**Computed band gaps for crystals that contain oxygen**

Using ABINIT with G0W0@PBE, we computed the band gaps of 10 crystals that contain oxygen, and the table reports the results. The geometries were taken from a preceding relaxation with PBEsol. The mean atomic mass needs no calculation, since it follows from the chemical formula alone.

```
crystal         band gap (eV)  mean atomic mass (u)
SnPbO3 (P4mm)             2.6                  74.8
CuAgO (Cmcm)              1.5                  62.5
PbTiO3 (Amm2)             3.4                  60.6
RbNbO3 (P4mm)             3.2                  45.3
KNbO3 (P4mm)              2.7                  36.0
ZrTiO4 (P-4m2)            3.9                  33.8
NaNbO3 (P4mm)             3.0                  32.8
LiNbO3 (Amm2)             4.0                  29.6
LiNbO3 (P4mm)             3.4                  29.6
CaTiO3 (P4mm)             4.0                  27.2
```

- A higher mean atomic mass is mostly accompanied by a smaller band gap in this set, though not in every case.
- PbTiO3 runs against this trend. Its mean atomic mass is higher than that of NaNbO3 (60.6 u against 32.8 u), yet its band gap is larger (3.4 eV against 3.0 eV).
- For LiNbO3 (P4mm) 3.4 eV, NaNbO3 3.0 eV, KNbO3 2.7 eV, RbNbO3 3.2 eV, which varies one element down a group of the periodic table, the band gap rises at some steps and falls at others.